## Defect formation energy and outward shift of the neighbours computed for point defects in crystals that contain tin

For 9 point defects in crystals that contain tin, the table reports defect formation energy and outward shift of the neighbours as obtained from calculations with PBEsol. These calculations were carried out in the unnamed plane-wave code.

| crystal | crystal structure | defect | defect formation energy (eV) | mean outward shift of neighbours (Å) |
|---|---|---|---|---|
| SnBi | Imm2 | Sn vacancy, +2.4% biaxial strain in the (100) plane, cell of 31 atoms | 0.699 | -0.1 |
| SnPb6Se6S | R3m | Pb vacancy (site 3 of 6), cell of 41 atoms | 1.873 | 0.0 |
| Cd3Cu2Sn3O8 | C2 | O vacancy (next to 1 Cu and 1 Sn), cell of 31 atoms | 2.966 | -0.3 |
| Zr2AuIrSn2 | R3m | Au vacancy, cell of 23 atoms | 2.666 | -0.1 |
| Si2Ge3SnN8 | Pm | Sn-on-Ge antisite (site 3 of 3), cell of 28 atoms | 1.439 | 0.1 |
| Al4SnO8 | C2/m | O vacancy (next to 4 Al), cell of 38 atoms | 6.613 | 0.0 |
| Sn2TeS3 | Ima2 | S vacancy (site 2 of 2), cell of 23 atoms | 1.334 | 0.1 |
| Cu6GeSn | Pmm2 | Cu vacancy (site 4 of 4), cell of 31 atoms | 0.537 | 0.0 |
| CuSnF6 | P-1 | Cu vacancy, cell of 31 atoms | 4.316 | 0.1 |

The defect formation energy and the outward shift of the neighbours do not appear to be related in any clear way in these data. At 6.613 eV, the defect formation energy of the O vacancy in Al4SnO8 is the highest in the set. At 0.537 eV, that of the Cu vacancy in Cu6GeSn is the lowest.

Defects here are uncharged. The pure elements serve as the reservoir for atoms added or removed.